# Calculated mean nearest-neighbour distance, surface energy and work function of films with (311) faces

The table lists the mean nearest-neighbour distance, surface energy and work function of 6 films with (311) faces. All values were calculated with PBEsol in Quantum ESPRESSO.

| crystal | crystal structure | film | mean nearest-neighbour distance (Å) | surface energy (J/m²) | work function (eV) |
|---|---|---|---|---|---|
| CoSi2(311) | fluorite | 9.6 Å | 2.2710 | 2.3 | 4.963 |
| SrB6(311) | Pm-3m | 3.8 Å | 1.8018 | 2.3 | 3.836 |
| Cu3Pt(311) | Cu3Au type | 5.5 Å | 2.5008 | 2.1 | 4.880 |
| Cu(311) | fcc | 9.7 Å | 2.4665 | 1.9 | 4.629 |
| La(311) | fcc | 10.8 Å | 3.5192 | 1.0 | 2.998 |
| Al2Pt(311) | antifluorite | 10.7 Å | 2.4882 | 1.9 | 4.433 |

The surface energy and the mean nearest-neighbour distance mostly move in opposite ways. A crystal with a higher surface energy usually has a smaller mean nearest-neighbour distance. Cu3Pt(311) has a higher surface energy than Cu(311) (2.1 J/m² against 1.9 J/m²). Yet its mean nearest-neighbour distance is larger: 2.5008 Å against 2.4665 Å.